# Volume per atom and formation energy of crystals of space group P3 that contain sulfur

Collected here are 9 crystals of space group P3 that contain sulfur together with their volume per atom and formation energy, as calculated in VASP 6.6.1 with PBE.

| crystal | volume per atom (Å³) | formation energy (eV/atom) |
|---|---|---|
| Tm6CoSi2S14 | 20.1 | −1.82 |
| Er6MnSi2S14 | 20.4 | −1.87 |
| Tm6MnGe2S14 | 20.7 | −1.77 |
| Dy6MnSi2S14 | 20.8 | −1.89 |
| Nd6MnSi2S14 | 22.5 | −1.92 |
| Nd6NiGe2S14 | 22.6 | −1.78 |
| K3SO2 | 23.2 | −1.05 |
| K3S2O | 27.2 | −1.02 |
| Si2GeSnS8 | 31.9 | −0.24 |

- The largest volume per atom belongs to Si2GeSnS8 (31.9 Å³) and the smallest to Tm6CoSi2S14 (20.1 Å³).
- The formation energy and the volume per atom largely go together: a higher formation energy usually comes with a larger volume per atom.
- Not every pair fits, however. Compared with Nd6MnSi2S14, Tm6CoSi2S14 has the higher formation energy, −1.82 eV/atom against −1.92 eV/atom, and still its volume per atom of 20.1 Å³ is smaller than the 22.5 Å³ of Nd6MnSi2S14.
- Averaged over the 4 crystals that contain manganese, the volume per atom comes to 21.1 Å³. For the remaining crystals the mean is 25.0 Å³.